### Band gaps: calculated values for crystals that contain lithium

For 16 crystals that contain lithium, the band gaps were calculated with PBE in Quantum ESPRESSO. The results are listed in the table below. The crystal structures were relaxed beforehand with PBEsol. The mean atomic mass follows from the formula of each crystal and therefore does not depend on the calculations.

| crystal | structure | mean atomic mass (u) | band gap (eV) |
|---|---|---|---|
| Li8HfO6 | R-3 | 22 | 5.562 |
| Li8TiO6 | P6_3cm | 13 | 4.184 |
| NaLiAsPN4 | I-4 | 24 | 4.027 |
| Cs4LiV2AgO8 | Cm | 55 | 3.149 |
| SrLi2TaNbO7 | Cmcm | 41 | 1.921 |
| LiNb2AgO6 | R32 | 40 | 1.366 |
| LiZr2BiS6 | Pmm2 | 59 | 1.184 |
| CaLiSb | P4/nmm | 56 | 0.757 |
| Sr3LiRuO6 | R-3c | 42 | 0.422 |
| LiHg | R-3m | 104 | 0.000 |
| Cs2LiTe3 | Cmcm | 109 | 0.000 |
| LiPb | Pmmn | 107 | 0.000 |
| Li3In2 | R-3m | 50 | 0.000 |
| Li3WBr6 | Fm-3m | 68 | 0.000 |
| LiAuB2C2 | P-3m1 | 42 | 0.000 |
| CsLi2CuS2 | P-6m2 | 46 | 0.000 |

Among the 6 crystals that contain oxygen, the band gap averages 2.767 eV, and among the others it averages 0.597 eV. In most of the table, where the mean atomic mass is higher, the band gap is smaller. Compare LiZr2BiS6 (mean atomic mass 59 u, band gap 1.184 eV) with LiAuB2C2 (mean atomic mass 42 u, band gap 0.000 eV). The mean atomic mass is higher for LiZr2BiS6, but the band gap is larger, contrary to the tendency. With PBE, calculated band gaps usually come out smaller than measured values.